Maximum gap near the Fermi level, change in volume per atom and distance to the site's neighbours of point defects in crystals that contain nitrogen: calculated values

The values in the table are the maximum gap near the Fermi level, change in volume per atom and distance to the site's neighbours of 12 point defects in crystals that contain nitrogen, each calculated with r2SCAN+rVV10 in the unnamed plane-wave code.

<table>
<tr><th>crystal</th><th>crystal structure</th><th>defect</th><th>max. gap near the Fermi level (eV)</th><th>change in volume (%)</th><th>mean distance to neighbours (Å)</th></tr>
<tr><td>Mg3N2</td><td>P6_3/mmc</td><td>O-doped, cell of 70 atoms</td><td>1.7</td><td>0.8</td><td>2.278</td></tr>
<tr><td>Sc2AlN3</td><td>P4/mmm</td><td>O-doped, cell of 48 atoms</td><td>0.6</td><td>-0.1</td><td>2.233</td></tr>
<tr><td>ScAlInN3</td><td>P-3m1</td><td>Hf-doped, cell of 48 atoms</td><td>2.0</td><td>0.2</td><td>2.207</td></tr>
<tr><td>ScAlN2</td><td>P-3m1</td><td>Hf-doped, cell of 48 atoms</td><td>0.5</td><td>0.2</td><td>2.176</td></tr>
<tr><td>AlN</td><td>zinc blende</td><td>Li-doped, cell of 54 atoms</td><td>3.1</td><td>0.6</td><td>2.049</td></tr>
<tr><td>Si3N4</td><td>P6_3/m</td><td>4.17% Nb</td><td>2.1</td><td>1.8</td><td>1.976</td></tr>
<tr><td>Ga3InN4</td><td>P6_3mc</td><td>Al-doped, cell of 32 atoms</td><td>1.6</td><td>-0.5</td><td>1.906</td></tr>
<tr><td>AlIn3N4</td><td>P-43m</td><td>Ge-doped, cell of 32 atoms</td><td>0.7</td><td>0.9</td><td>1.896</td></tr>
<tr><td>Si5GeN8</td><td>Pm</td><td>O-doped, cell of 42 atoms</td><td>4.1</td><td>0.7</td><td>1.813</td></tr>
<tr><td>Mg3BN3</td><td>P6_3/mmc</td><td>Ga-doped, cell of 56 atoms</td><td>1.6</td><td>1.5</td><td>1.731</td></tr>
<tr><td>GaN</td><td>zinc blende</td><td>B-doped, cell of 32 atoms</td><td>2.3</td><td>-3.6</td><td>1.651</td></tr>
<tr><td>CuCSN</td><td>R3m</td><td>B-doped, cell of 52 atoms</td><td>2.2</td><td>-0.3</td><td>1.261</td></tr>
</table>

Among these crystals, Si3N4 with 4.17% Nb had the largest change in volume per atom, at 1.8 %, and B-doped GaN the smallest, at -3.6 %. In this table, the distance to the site's neighbours and the change in volume per atom showed no clear relation to each other.